### Computed values of volume per atom, density and formation energy for crystals of space group Cm

The following table gives 9 crystals of space group Cm together with their volume per atom, density and formation energy, as obtained from SevenNet-l3i5+D3(BJ) calculations run in SevenNet. The mean atomic mass, by contrast, is not a result of the calculations. It can be found from the formula.

```
crystal     volume per atom (Å³)  mean atomic mass (u)  density (g/cm³)  formation energy (eV/atom)
MgZn3O4                    12.09                  35.6              4.9                       -1.77
ZnSnO2                     16.45                  54.0              5.5                       -1.26
ScAlO3                     11.01                  24.0              3.6                       -3.21
Zn2CdSn3O6                 17.21                  57.9              5.6                       -1.22
In6TeSe2S3                 29.16                  89.2              5.1                       -0.50
Y2AlGaO6                   12.19                  37.1              5.0                       -2.91
MgSn5O6                    17.49                  59.5              5.6                       -1.51
Ta2O5                      12.98                  63.1              8.1                       -2.78
NaLi7O4                     8.63                  11.3              2.2                       -1.84
```

The volume per atom is largest for In6TeSe2S3 (29.16 Å³) and smallest for NaLi7O4 (8.63 Å³). As a rule, though not without exceptions, the crystals whose volume per atom is larger also have a higher mean atomic mass. Zn2CdSn3O6 and Ta2O5 are an example that does not fit. Although the volume per atom of Zn2CdSn3O6 is larger (17.21 Å³, versus 12.98 Å³ for Ta2O5), its mean atomic mass is lower (57.9 u, versus 63.1 u).